**Computed gap between filled and empty levels and defect formation energy of sulfur vacancies**

Here are 17 sulfur vacancies with their gap between filled and empty levels and defect formation energy, calculated with PBE+D3(BJ) using GPAW 26.7.0.

```
crystal    crystal structure                                                                                defect  gap between filled and empty levels (eV)  defect formation energy (eV)
Hf2TiS6                P-3m1                                             S vacancy (site 2 of 3), cell of 35 atoms                                      0.00                          2.65
WMoSe2S2                P3m1                                             S vacancy (site 1 of 4), cell of 35 atoms                                      0.00                          3.47
Mo2Se3S                P-3m1                                                           S vacancy, cell of 35 atoms                                      0.00                          3.50
Sn2SeS3                   Cm   S vacancy (site 2 of 3), +0.75% biaxial strain in the (100) plane, cell of 35 atoms                                      0.08                          2.13
Mo2SeS3               Pmn2_1                                             S vacancy (site 1 of 3), cell of 23 atoms                                      0.10                          3.43
Mo4Se3S5                P3m1                                             S vacancy (site 4 of 5), cell of 35 atoms                                      0.11                          3.37
MoS2                P6_3/mmc                   S vacancy, +1% biaxial strain in the (0001) plane, cell of 23 atoms                                      0.12                          1.91
TiSn2Se5S               P3m1                                                           S vacancy, cell of 35 atoms                                      0.17                          1.64
Mo2TeSe2S             P2_1/m                                                           S vacancy, cell of 23 atoms                                      0.20                          3.47
WMoS4                  P-6m2  S vacancy (next to 3 W), +2.25% biaxial strain in the (0001) plane, cell of 23 atoms                                      0.25                          3.79
GaTlSeS                 P3m1                                            S vacancy (next to 3 Tl), cell of 31 atoms                                      0.28                          1.36
W3Se2S4                 P3m1                                             S vacancy (site 1 of 4), cell of 35 atoms                                      0.29                          3.60
WMo2Se3S3                 Cm                                             S vacancy (site 1 of 3), cell of 26 atoms                                      0.38                          3.49
ZrSnSeS3                P3m1                                             S vacancy (site 3 of 3), cell of 23 atoms                                      0.45                          1.90
W3MoSe2S6                 Cm                                             S vacancy (site 5 of 6), cell of 35 atoms                                      0.47                          3.37
HfSnS4                 P-3m1                                            S vacancy (next to 3 Sn), cell of 23 atoms                                      0.54                          1.93
SnS2                  P6_3mc                                             S vacancy (site 2 of 2), cell of 23 atoms                                      0.54                          1.87
```

For these crystals, the defect formation energy does not follow the gap between filled and empty levels in any obvious way. A mean defect formation energy of 1.89 eV holds for the 5 crystals that contain tin, compared with 3.12 eV for the others. All defects here are neutral. Their energies refer to atoms exchanged with the pure elements.